For 17 films that contain silicon, surface energy and mean nearest-neighbour distance were computed using PET-OMat-S in UPET 0.3.1, and the results are collected below.

| crystal | crystal structure | film | surface energy (J/m²) | mean nearest-neighbour distance (Å) |
|---|---|---|---|---|
| SiO2(001) | P4_12_12 | 8.9 Å | 1.91 | 1.5967 |
| Si2GeC(11-20) | P3m1 | 7.0 Å | 0.84 | 1.9892 |
| Ni2Si(100) | Pnma | 7.4 Å | 1.83 | 2.3158 |
| Co3NiSi2(010) | P2_1/m | 5.5 Å | 2.26 | 2.3224 |
| TiNiSi4(11-20) | R-3m | 7.3 Å | 1.40 | 2.3473 |
| TiCoNiSi6(100) | I4mm | 3.7 Å | 1.36 | 2.3500 |
| YNi2Si2(100) | I4/mmm | 7.8 Å | 1.66 | 2.3809 |
| Mn2SiGe(100) | P2_1 | 9.1 Å | 1.45 | 2.3999 |
| Pt2Si(100) | I4/mmm | 11.9 Å | 1.45 | 2.4617 |
| TiMoSi4(001) | P2/c | 5.9 Å | 1.91 | 2.4724 |
| TiSi2(001) | Cmcm | 8.9 Å | 1.65 | 2.4794 |
| HfSi(001) | Pnma | 12.9 Å | 2.21 | 2.5716 |
| WMoSi3Ge(010) | Amm2 | 6.8 Å | 1.86 | 2.5765 |
| Zr3RuW2Si3(010) | Amm2 | 6.1 Å | 2.47 | 2.5795 |
| TiTaSi2Ge2(100) | C2 | 6.4 Å | 1.67 | 2.5805 |
| Ta2Si(101) | I4/mcm | 7.9 Å | 2.52 | 2.5807 |
| BaSi2(11-20) | P-3m1 | 8.1 Å | 0.45 | 2.7625 |

At 2.52 J/m², the surface energy of Ta2Si(101) is the highest in the set, while BaSi2(11-20) sits at the bottom with 0.45 J/m². Within this set, the mean nearest-neighbour distance cannot be read off from the surface energy.